**Computed maximum shift of a host atom and defect formation energy for point defects in crystals that contain nitrogen**

Each of the 18 point defects in crystals that contain nitrogen below appears with its maximum shift of a host atom and defect formation energy. The values come from calculations with SevenNet-l3i5 in SevenNet 0.13.0.

| crystal | crystal structure | defect | max. shift of a host atom (Å) | defect formation energy (eV) |
|---|---|---|---|---|
| In4CN3 | Pm-3m | N-on-C antisite, cell of 32 atoms | 0.0 | −2.432 |
| ZrHfTiN3 | P3m1 | Ti-on-Hf antisite, cell of 24 atoms | 0.0 | 0.220 |
| Sc3In2N5 | Immm | In-on-Sc antisite (site 2 of 2), cell of 30 atoms | 0.1 | 4.745 |
| Hf2TiCN2 | I4/mmm | C vacancy, cell of 29 atoms | 0.1 | 2.034 |
| Si5GeN8 | R-3m | Ge-on-Si antisite (4-fold site), cell of 28 atoms | 0.1 | 2.175 |
| TaNbN2 | Pm | Nb vacancy (site 2 of 3), cell of 23 atoms | 0.1 | 3.360 |
| Cu4HN | P-42m | H vacancy, +1.2% biaxial strain in the (001) plane, cell of 23 atoms | 0.1 | −0.256 |
| Zr3NbN4 | Cmmm | Zr vacancy (site 1 of 2), cell of 31 atoms | 0.2 | 2.676 |
| YSc3AlN5 | R3m | N vacancy (site 5 of 5), cell of 29 atoms | 0.2 | 3.341 |
| Ga3In2N5 | R3m | Ga-on-In antisite (site 1 of 2), cell of 30 atoms | 0.2 | −1.372 |
| Si3N4 | P6_3/m | Si vacancy, cell of 41 atoms | 0.2 | 11.082 |
| YSc2InN4 | C2/m | N vacancy (next to 2 In, 3 Sc and 1 Y), cell of 31 atoms | 0.2 | 2.087 |
| SiGe5N8 | Pm | N vacancy (site 5 of 8), cell of 27 atoms | 0.2 | 1.945 |
| Ge2N2O | Cmc2_1 | Li interstitial, cell of 31 atoms | 0.3 | −1.213 |
| B6PN5 | R3 | B vacancy (site 4 of 4), cell of 47 atoms | 0.3 | 3.314 |
| NbIn3N4 | Pm-3m | Nb-on-In antisite, cell of 32 atoms | 0.3 | −2.699 |
| Si2Ge3SnN8 | C2 | Sn interstitial, cell of 29 atoms | 1.4 | 6.186 |
| Zr4Al2CN | P-3m1 | Al interstitial, cell of 33 atoms | 1.8 | −0.118 |

Of all entries, the Si vacancy in Si3N4 shows the highest defect formation energy (11.082 eV), while the Nb-on-In antisite in NbIn3N4 shows the lowest (−2.699 eV). Across the table, the maximum shift of a host atom and the defect formation energy appear unrelated. Averaged over the 4 crystals that contain silicon, the defect formation energy comes to 5.347 eV, compared with 0.978 eV for the rest.

The calculations treat the defects as neutral and take the pure elements as the source and sink of exchanged atoms.